Using HSE06 in VASP 6.6.1, we calculated the distance to the site's neighbours and change in volume per atom of 10 point defects in crystals that contain tellurium, and the results are collected in the table below.

| crystal | crystal structure | defect | mean distance to neighbours (Å) | change in volume (%) |
|---|---|---|---|---|
| Cu2HgSnTe4 | I-42m | 10% Pb | 3.086 | 4.486 |
| ZnTe | zinc blende | 12.5% Cd | 2.784 | 2.622 |
| CuAgHgSnTe4 | I-4 | Mg-doped, cell of 40 atoms | 2.781 | 2.401 |
| GaCuTe2 | I-42d | 25% Ge | 2.754 | 1.607 |
| InCuTe2 | I-42d | 25% Bi | 2.782 | 0.888 |
| MgTe | wurtzite | Mo-doped, cell of 48 atoms | 2.811 | -0.029 |
| MgHgTe2 | I-42d | 25% Ag | 2.771 | -0.877 |
| Mg2AlAgTe4 | I-42m | S-doped, cell of 40 atoms | 2.494 | -1.891 |
| PbTe | rock salt | 6.25% Re | 2.775 | -2.413 |
| BeTe | zinc blende | 12.5% S | 2.220 | -4.664 |

No crystal in the table has a change in volume per atom above that of Cu2HgSnTe4 with 10% Pb, which comes to 4.486 %, and none falls below that of BeTe with 12.5% S, at -4.664 %. On the whole, crystals with a larger change in volume per atom also have a larger distance to the site's neighbours, though the rule is not strict. The comparison of Mg-doped CuAgHgSnTe4 with Mo-doped MgTe goes against the trend. With 2.401 % to -0.029 %, Mg-doped CuAgHgSnTe4 has the larger change in volume per atom, but with 2.781 Å to 2.811 Å, its distance to the site's neighbours is the smaller of the two. A mean change in volume per atom of 2.345 % for the 4 crystals that contain copper compares with -1.209 % for all the others.